For 11 films with (010) faces that contain germanium, the mean nearest-neighbour distance and density of states near the Fermi level were calculated with r2SCAN using the unnamed code and are given below.

```
crystal           crystal structure                   film  mean nearest-neighbour distance (Å)  DOS within 0.2 eV of the Fermi level (states/eV per atom)
NiPt5SiGe3(010)                Amm2                  6.9 Å                                2.406                                                       0.45
WSiGe(010)                     Pmmn                  4.0 Å                                2.558                                                       0.99
Ti2Si2GeC(010)                    –  9 Å, C at the surface                                2.034                                                       0.49
TiSiGe(010)                    Fdd2                 10.8 Å                                2.564                                                       0.61
TiNbSiGe(010)                    Cm                  9.1 Å                                2.564                                                       0.42
NiPtSiGe(010)                P2_1/m                  5.3 Å                                2.301                                                       0.54
TiNiGe2(010)                 Pmn2_1                 11.5 Å                                2.459                                                       0.52
CoNiSiGe(010)                Pmn2_1                 10.5 Å                                2.293                                                       0.65
HfPtGe2(010)                 Pmn2_1                 11.5 Å                                2.607                                                       0.50
NiPdSiGe(010)                Pmn2_1                  5.7 Å                                2.351                                                       0.49
Ti3CoPd2Ge3(010)               Amm2                  5.7 Å                                2.515                                                       0.79
```

In the present data, the density of states near the Fermi level and the mean nearest-neighbour distance are not related in any evident way. With 0.99 states/eV per atom, the density of states near the Fermi level of WSiGe(010) is the highest in the table. That of TiNbSiGe(010), 0.42 states/eV per atom, is the lowest.